### Table of density of states near the Fermi level, distance to the site's neighbours and change in volume per atom for point defects in crystals that contain carbon

The following table gives the density of states near the Fermi level, distance to the site's neighbours and change in volume per atom for 18 point defects in crystals that contain carbon. The values are results of PBEsol calculations run in the unnamed code.

```
crystal	crystal structure	defect	DOS within 0.4 eV of the Fermi level (states/eV per atom)	mean distance to neighbours (Å)	change in volume (%)
Si7Ge4C3	R3m	25% P	0.19	2.270	-3.737
TiMo3Si2C2	P3m1	16.7% Fe	0.51	1.890	-2.928
Sc2C	CdI2 type	O-doped, cell of 27 atoms	0.85	2.257	-2.052
NbSiC2	P3m1	N-doped, cell of 36 atoms	0.41	2.011	-0.529
Fe3C	Pnma	Mn-doped, cell of 32 atoms	1.02	1.958	-0.273
Ti2CN	R-3m	14.3% O	0.32	2.188	-0.204
ThAl4C4	I4/m	Ge-doped, cell of 27 atoms	0.08	1.997	0.123
Ti3AlC	Pm-3m	Nb-doped, cell of 40 atoms	0.68	2.137	0.380
Ti8C5	R-3m	F-doped, cell of 26 atoms	0.51	2.241	0.390
NbSi5C6	P3m1	4.17% B	0.17	2.076	0.398
Si6GeC5	Pmm2	4.17% Ga	0.06	1.989	0.698
Ti3Ta3Al2C4	P-3m1	Zr-doped, cell of 48 atoms	0.31	2.269	0.713
Ti2AlC	P6_3/mmc	12.5% Sn	0.38	2.973	0.776
Ta2GaC	P6_3/mmc	Zr-doped, cell of 32 atoms	0.35	2.246	0.940
ZrTa4C5	R-3m	Cl-doped, cell of 40 atoms	0.30	2.487	2.098
TiCrC2	R-3m	Hf-doped, cell of 28 atoms	0.51	2.189	2.312
Zr3HfCN3	Amm2	Bi-doped, cell of 32 atoms	0.28	2.408	2.409
Ti7C3N4	R3m	25% S	0.37	2.496	7.622
```

For the crystals considered here, the change in volume per atom and the density of states near the Fermi level vary largely independently of each other. Of all crystals listed, Mn-doped Fe3C shows the highest density of states near the Fermi level (1.02 states/eV per atom). At the other end of the range stands Si6GeC5 with 4.17% Ga, with 0.06 states/eV per atom.